Mean nearest-neighbour distance and surface energy of films with (110) faces: calculated values

Please find below the mean nearest-neighbour distance and surface energy of 16 films with (110) faces, which I calculated with SevenNet-0 in SevenNet.

```json
[
  {"crystal": "Li(110)", "crystal structure": "bcc", "film": "7.3 Å", "mean nearest-neighbour distance (Å)": 2.86, "surface energy (J/m²)": 0.257},
  {"crystal": "CeS(110)", "crystal structure": "rock salt", "film": "22.1 Å", "mean nearest-neighbour distance (Å)": 2.83, "surface energy (J/m²)": 1.025},
  {"crystal": "ZrCoBi(110)", "crystal structure": "half-Heusler", "film": "6.5 Å", "mean nearest-neighbour distance (Å)": 2.61, "surface energy (J/m²)": 1.123},
  {"crystal": "Nb2W3(110)", "crystal structure": "C2/m", "film": "4.3 Å", "mean nearest-neighbour distance (Å)": 2.55, "surface energy (J/m²)": 3.093},
  {"crystal": "TaAlNiRu(110)", "crystal structure": "P4mm", "film": "8.6 Å", "mean nearest-neighbour distance (Å)": 2.53, "surface energy (J/m²)": 1.594},
  {"crystal": "ScCoSn(110)", "crystal structure": "Fmmm", "film": "4.6 Å", "mean nearest-neighbour distance (Å)": 2.51, "surface energy (J/m²)": 0.987},
  {"crystal": "TiAlCoRu(110)", "crystal structure": "F-43m", "film": "10.4 Å", "mean nearest-neighbour distance (Å)": 2.50, "surface energy (J/m²)": 1.888},
  {"crystal": "Al2CoRu(110)", "crystal structure": "Heusler", "film": "6.2 Å", "mean nearest-neighbour distance (Å)": 2.48, "surface energy (J/m²)": 2.200},
  {"crystal": "Co3Ir(110)", "crystal structure": "Cmc2_1", "film": "8.7 Å", "mean nearest-neighbour distance (Å)": 2.47, "surface energy (J/m²)": 2.262},
  {"crystal": "RuSi(110)", "crystal structure": "CsCl type", "film": "8.2 Å", "mean nearest-neighbour distance (Å)": 2.44, "surface energy (J/m²)": 0.668},
  {"crystal": "AlFeCo2(110)", "crystal structure": "Heusler", "film": "8.0 Å", "mean nearest-neighbour distance (Å)": 2.43, "surface energy (J/m²)": 2.260},
  {"crystal": "VAlFeCo(110)", "crystal structure": "F-43m", "film": "6.0 Å", "mean nearest-neighbour distance (Å)": 2.40, "surface energy (J/m²)": 2.035},
  {"crystal": "Co3NiB2(110)", "crystal structure": "Fmm2", "film": "7.2 Å", "mean nearest-neighbour distance (Å)": 2.04, "surface energy (J/m²)": 2.093},
  {"crystal": "CoNiB(110)", "crystal structure": "Fmmm", "film": "7.1 Å", "mean nearest-neighbour distance (Å)": 2.04, "surface energy (J/m²)": 2.152},
  {"crystal": "Cu4SO(110)", "crystal structure": "P-43m", "film": "9.6 Å", "mean nearest-neighbour distance (Å)": 1.99, "surface energy (J/m²)": 0.324},
  {"crystal": "ZrSiO4(110)", "crystal structure": "I4_1/amd", "film": "4.7 Å", "mean nearest-neighbour distance (Å)": 1.74, "surface energy (J/m²)": 1.119}
]
```

The surface energy ranges from 0.257 J/m² for Li(110) to 3.093 J/m² for Nb2W3(110). In this table, the mean nearest-neighbour distance and the surface energy do not appear to be related in any clear way.